Screening crystals that contain potassium by transverse speed of sound, longitudinal speed of sound, density and bulk modulus

Here we give the transverse speed of sound, longitudinal speed of sound, density and bulk modulus for 9 crystals that contain potassium. These are calculated values, obtained with SevenNet-l3i5 in SevenNet.

| crystal | structure | transverse speed of sound (km/s) | longitudinal speed of sound (km/s) | density (g/cm³) | bulk modulus (GPa) |
|---|---|---|---|---|---|
| Cs3KBr4 | Im-3m | 1.277 | 2.4 | 3.9 | 14.15 |
| K2CaF4 | I4/mmm | 2.929 | 5.2 | 2.4 | 36.43 |
| KNa2AsO4 | I-42m | 2.534 | 4.7 | 2.9 | 40.29 |
| KYF4 | R-3m | 2.809 | 5.0 | 3.4 | 48.83 |
| KBiO2 | R-3m | 2.236 | 4.0 | 6.5 | 61.41 |
| KNaZn2F6 | Fm-3m | 2.963 | 5.6 | 3.7 | 72.69 |
| K2TaSbO6 | Fm-3m | 4.286 | 7.3 | 6.1 | 176.53 |
| KAlRu2O6 | Imm2 | 3.334 | 7.1 | 5.3 | 188.43 |
| KLiTa2O6 | Fm-3m | 4.041 | 7.1 | 6.6 | 191.23 |

Sorting the table by density shows the bulk modulus mostly increasing along with it. The rule does not hold for every pair. Although Cs3KBr4 has the higher density (3.9 g/cm³, compared with 2.9 g/cm³ for KNa2AsO4), its bulk modulus of 14.15 GPa is lower than the 40.29 GPa of KNa2AsO4. KBiO2 and KAlRu2O6 also go against the tendency: KBiO2 has the higher density (6.5 g/cm³ against 5.3 g/cm³), yet its bulk modulus is lower than that of KAlRu2O6 (61.41 GPa against 188.43 GPa).